**Table of volume per atom and density of states near the Fermi level for crystals of space group P-3m1 that contain tellurium**

This table covers 8 crystals of space group P-3m1 that contain tellurium. For each one it gives the volume per atom and density of states near the Fermi level. We calculated these with LDA, using VASP.

| crystal | volume per atom (Å³) | DOS within 0.2 eV of the Fermi level (states/eV per atom) |
|---|---|---|
| Mn2ZnTe3 | 20.9 | 0.7 |
| Nb2Te | 19.3 | 1.0 |
| Ta2Te | 19.3 | 0.8 |
| Ge2P2Te | 22.0 | 0.4 |
| Ge2SnTe2Se | 25.5 | 0.0 |
| LiTiTe2 | 21.6 | 0.7 |
| ZrTiTe4 | 26.1 | 0.4 |
| W2Te | 17.6 | 0.9 |

ZrTiTe4 has the largest volume per atom in the table, at 26.1 Å³. W2Te has the smallest volume per atom, at 17.6 Å³. Crystals with a higher density of states near the Fermi level mostly have a smaller volume per atom. This is a trend, not a strict rule. An exception is Nb2Te. Its density of states near the Fermi level is higher than that of W2Te, at 1.0 states/eV per atom against 0.9 states/eV per atom. Its volume per atom is larger, though, at 19.3 Å³ against 17.6 Å³.